### Calculated band gaps for crystals that contain oxygen

Using ABINIT with LDA, band gaps were calculated for 8 crystals that contain oxygen. The table gives the results. Geometries come from an earlier relaxation with PBE. The mean atomic mass is not a calculated result. It follows directly from the formula.

| crystal | structure | mean atomic mass (u) | band gap (eV) |
|---|---|---|---|
| MgZnAl4O8 | F-43m | 23.3 | 4.3 |
| Ba2ZrTiO6 | P4/mmm | 51.0 | 1.7 |
| HfO2 | P4_2/nmc | 70.2 | 4.5 |
| ScAlBi2O6 | R3 | 58.6 | 3.0 |
| Ba2ZrNbO6 | P4/mmm | 55.5 | 0.0 |
| RbInSiO4 | P6_3 | 41.8 | 2.6 |
| Zr2N2O | I4/mmm | 45.3 | 1.5 |
| SrTiO3 | Amm2 | 36.7 | 2.0 |

No clear relation between band gap and mean atomic mass shows up in this table. Mean band gap: 1.1 eV for the 3 crystals that contain zirconium, 3.3 eV for all others. Of all entries, HfO2 has the largest band gap (4.5 eV) and Ba2ZrNbO6 the smallest (0.0 eV).

Band gaps from LDA tend to be smaller than measured.